The volume per atom, effective electron mass and density of crystals that contain mercury from calculation

For 6 crystals that contain mercury, the table gives the volume per atom, effective electron mass and density as calculated with PBEsol in Quantum ESPRESSO. The column of mean atomic mass comes from the formula, not from the calculations.

```
crystal	mean atomic mass (u)	volume per atom (Å³)	electron mass (mₑ)	density (g/cm³)
MgBeHgS3 (P3m1)	55	20.44	0.19	4.470
Mg3HgSeS3 (P3m1)	56	24.12	0.17	3.861
Ba2Ga2HgO6 (R-3m)	65	16.90	0.21	6.349
Hg6Si2O7 (C2/m)	91	16.85	0.44	9.012
Mg2HgTe3 (P3m1)	105	33.81	0.06	5.173
Mg3Hg2Te5 (I-4m2)	111	33.93	0.09	5.443
```

As a tendency, a smaller volume per atom is found together with a larger effective electron mass. Mg3Hg2Te5 runs against this tendency: its effective electron mass is larger than that of Mg2HgTe3 (0.09 mₑ vs. 0.06 mₑ), but its volume per atom is larger (33.93 Å³ vs. 33.81 Å³). Of all entries, Mg3Hg2Te5 has the largest volume per atom and Hg6Si2O7 the smallest volume per atom, with 33.93 Å³ and 16.85 Å³.